Calculations with PBEsol in GPAW provided the volume per atom and formation energy of 9 crystals that contain aluminium, which are listed in the table below.

<table>
<tr><th>crystal</th><th>structure</th><th>volume per atom (Å³)</th><th>formation energy (eV/atom)</th></tr>
<tr><td>Al7Co3Ni2Pt2</td><td>P2/m</td><td>12.379</td><td>-0.70</td></tr>
<tr><td>Al5Ga3</td><td>C2/m</td><td>16.776</td><td>0.02</td></tr>
<tr><td>Al6Ni5Pd</td><td>C2/m</td><td>12.204</td><td>-0.69</td></tr>
<tr><td>Al3CuPt</td><td>P3m1</td><td>15.420</td><td>-0.59</td></tr>
<tr><td>Al11In</td><td>Amm2</td><td>17.084</td><td>0.05</td></tr>
<tr><td>LiAl3</td><td>I4/mmm</td><td>16.184</td><td>-0.08</td></tr>
<tr><td>Ti3Nb3Al2C4</td><td>P-3m1</td><td>12.794</td><td>-0.76</td></tr>
<tr><td>AlIn3AsP3</td><td>Amm2</td><td>24.636</td><td>-0.27</td></tr>
<tr><td>Al6Te7</td><td>P2_1/m</td><td>25.561</td><td>-0.27</td></tr>
</table>

Among these crystals, Al6Te7 has the largest volume per atom, at 25.561 Å³, and Al6Ni5Pd the smallest, at 12.204 Å³. A crystal with a higher formation energy usually also has a larger volume per atom, with some exceptions. One counterexample is Al5Ga3, whose formation energy of 0.02 eV/atom is higher than that of Al6Te7 (-0.27 eV/atom). Its volume per atom of 16.776 Å³ is nevertheless smaller than the 25.561 Å³ found for Al6Te7.

The calculations say nothing about whether these crystals can all be made. Some of them exist only on paper.